Calculated formation energy, volume per atom and density for 9 crystals that contain palladium follow. Method: TM, program: VASP.

```
crystal     structure  formation energy (eV/atom)  volume per atom (Å³)  density (g/cm³)
Mg7Pd3          Im-3m                     -0.2936                 19.63              4.1
NbPd2          I4/mmm                     -0.3620                 15.72             10.8
AgPd2Sn        P4/mmm                     -0.4265                 16.45             11.1
AuPd2Sn        P4/mmm                     -0.4399                 16.54             13.3
Al7Pd3          Im-3m                     -0.4539                 16.40              5.1
AlPd3      Cu3Au type                     -0.5829                 14.35             10.0
Pd3Sn      Cu3Au type                     -0.5943                 15.79             11.5
PdPtSi   half-Heusler                     -0.6720                 15.16             12.0
HfPd3      Cu3Au type                     -0.8508                 15.55             13.3
```

At the top of the formation energy range is Mg7Pd3 with -0.2936 eV/atom. At the bottom is HfPd3 with -0.8508 eV/atom. Crystals with a larger volume per atom mostly have a higher formation energy as well. AuPd2Sn and NbPd2 break the pattern. Volume per atom: 16.54 Å³ for AuPd2Sn, 15.72 Å³ for NbPd2. Formation energy: -0.4399 eV/atom for AuPd2Sn, -0.3620 eV/atom for NbPd2, so the formation energy of AuPd2Sn is lower. Compare NbPd2 and HfPd3: volume per atom nearly equal at 15.72 Å³ and 15.55 Å³, formation energy well apart at -0.3620 eV/atom and -0.8508 eV/atom.